Calculations with PBEsol in VASP gave the ionisation energy, electron affinity and surface energy shown here. The set covers 14 films that contain oxygen.

| crystal | crystal structure | film | ionisation energy (eV) | electron affinity (eV) | surface energy (J/m²) |
|---|---|---|---|---|---|
| Ca2PbO4(010) | Pbam | 9.7 Å | 5.2 | 3.5 | 1.10 |
| LaTaO4(010) | C2/c | 11.4 Å | 6.9 | 3.0 | 1.18 |
| LuVO4(110) | I4_1/amd | 4.9 Å | 7.7 | 4.7 | 0.84 |
| HfTiO4(100) | I-4m2 | 3.9 Å | 7.2 | 3.5 | 0.74 |
| CdSnO3(11-20) | R-3 | 5.5 Å | 6.7 | 5.4 | 1.09 |
| Mg2ZnO3(10-10) | P-3m1 | 10.4 Å | 4.0 | 3.9 | 2.70 |
| Gd2O3(0001) | R-3c | 5.0 Å | 3.2 | 1.3 | 1.26 |
| HfWO4(100) | P4/nmm | 3.5 Å | 3.8 | 3.6 | 1.03 |
| AlInCu2O4(11-20) | P-3m1 | 7.7 Å | 4.6 | 4.2 | 0.85 |
| TaAlO4(100) | C2/m | 5.8 Å | 7.7 | 3.3 | 0.74 |
| TiWO4(001) | P2_1/c | 9.8 Å | 4.8 | 4.7 | 0.97 |
| TaPO5(100) | P4/nmm | 12.9 Å | 7.8 | 5.2 | 1.34 |
| Hf2In2O7(010) | C2/m | 13.5 Å | 7.0 | 4.4 | 0.91 |
| YCoO3(11-20) | R-3c | 5.3 Å | 4.9 | 4.9 | 1.24 |

The ionisation energy and the electron affinity show no clear relation in this table. TaAlO4(100) and TaPO5(100) have nearly the same ionisation energy, 7.7 eV and 7.8 eV. Their electron affinity differs clearly: 3.3 eV against 5.2 eV. Of all entries, CdSnO3(11-20) shows the largest electron affinity, 5.4 eV. At the other end is Gd2O3(0001), with 1.3 eV.